Density, formation energy and volume per atom for a set of crystals of two elements

The table below lists the density, formation energy and volume per atom of 10 crystals of two elements, all calculated at the BLYP level with VASP.

| crystal | structure | density (g/cm³) | formation energy (eV/atom) | volume per atom (Å³) |
|---|---|---|---|---|
| NbMo5 | P4/mmm | 9.427 | -0.06 | 16.812 |
| VMo7 | P4/mmm | 9.295 | -0.06 | 16.136 |
| V3Co | Pm-3n | 6.772 | -0.19 | 12.982 |
| V4N | Pm-3m | 5.759 | -0.42 | 12.558 |
| NbAl | P4/mmm | 5.707 | -0.29 | 17.441 |
| YSe | rock salt | 5.503 | -1.76 | 25.330 |
| YSe | zinc blende | 4.075 | -1.50 | 34.200 |
| Al5Mo | P6_322 | 3.983 | -0.24 | 16.042 |
| TiAl | P4/mmm | 3.721 | -0.41 | 16.700 |
| SiO2 | C222_1 | 2.033 | -2.90 | 16.362 |

At 9.427 g/cm³, the density of NbMo5 is the highest in the table, whereas that of SiO2, at 2.033 g/cm³, is the lowest. The formation energy and the density broadly rise together: where the one is higher, the other is usually higher as well. Compare Al5Mo with V4N: the formation energy is higher for Al5Mo (-0.24 eV/atom, against -0.42 eV/atom), whereas the density is lower (3.983 g/cm³, against 5.759 g/cm³). Those crystals that contain molybdenum, 3 in number, average 7.568 g/cm³ in density, whereas the rest average 4.796 g/cm³.